**Volume per atom and density of crystals that contain platinum**

In this section I turn to 9 crystals that contain platinum. Their volume per atom and density, as listed below, come from calculations with PBE that I carried out in VASP. The mean atomic mass in the table is not a result of the calculations. It follows directly from the chemical formula.

| crystal | mean atomic mass (u) | volume per atom (Å³) | density (g/cm³) |
|---|---|---|---|
| Pt3Se (Cu3Au type) | 166.05 | 16.43 | 16.8 |
| Al3Pt (P-3m1) | 69.01 | 18.54 | 6.2 |
| Ga2PtS4 (P-62m) | 66.11 | 29.25 | 3.8 |
| PtSe (wurtzite) | 137.03 | 22.72 | 10.0 |
| Fe2Pt (CdI2 type) | 102.26 | 13.60 | 12.5 |
| Pd4Pt (P4/mmm) | 124.15 | 24.05 | 8.6 |
| Pt2F (R3m) | 136.39 | 13.96 | 16.2 |
| LiCo3Pt (Pm-3m) | 75.76 | 18.93 | 6.6 |
| PtSe3 (Cu3Au type) | 108.00 | 19.10 | 9.4 |

The volume per atom ranges from 13.60 Å³ for Fe2Pt to 29.25 Å³ for Ga2PtS4. Looking down the table, I see that the crystals with a higher density mostly show a smaller volume per atom. I note an exception in PtSe and Al3Pt. Although PtSe has a higher density (10.0 g/cm³) than Al3Pt (6.2 g/cm³), its volume per atom of 22.72 Å³ is larger than the 18.54 Å³ found for Al3Pt. Although PtSe has the larger volume per atom, it is the denser of the two because its atoms are heavier on average, with a mean atomic mass of 137.03 u against 69.01 u for Al3Pt.